### Computed transverse speed of sound and isotopically pure lattice thermal conductivity at 300 K of crystals that contain germanium

We calculated the transverse speed of sound and isotopically pure lattice thermal conductivity at 300 K of 8 crystals that contain germanium with PET-OMat-S+D3(BJ), using UPET, and the results are collected in the table.

| crystal | structure | transverse speed of sound (km/s) | lattice thermal conductivity at 300 K, single isotopes (W/(m K)) |
|---|---|---|---|
| SiGeO4 | Cmmm | 5.33 | 51 |
| TiPdGe | half-Heusler | 2.74 | 30 |
| Ca6GeO8 | Fm-3m | 4.53 | 9 |
| LiGeBS4 | I-4 | 2.87 | 8 |
| LiGeBSe4 | I-4 | 1.93 | 5 |
| Sr6GeO8 | Fm-3m | 3.43 | 4 |
| MgCu2GeTe4 | I-42m | 1.80 | 4 |
| Cu2HgGeTe4 | I-42m | 1.63 | 2 |

If we compare the isotopically pure lattice thermal conductivity at 300 K with the transverse speed of sound, we find that the two rise together for the most part. One exception is TiPdGe compared with Sr6GeO8. Although the isotopically pure lattice thermal conductivity at 300 K of TiPdGe is higher, at 30 W/(m K) against 4 W/(m K), its transverse speed of sound of 2.74 km/s is lower than the 3.43 km/s of Sr6GeO8. The 3 crystals that contain oxygen have a mean transverse speed of sound of 4.43 km/s, the others one of 2.19 km/s.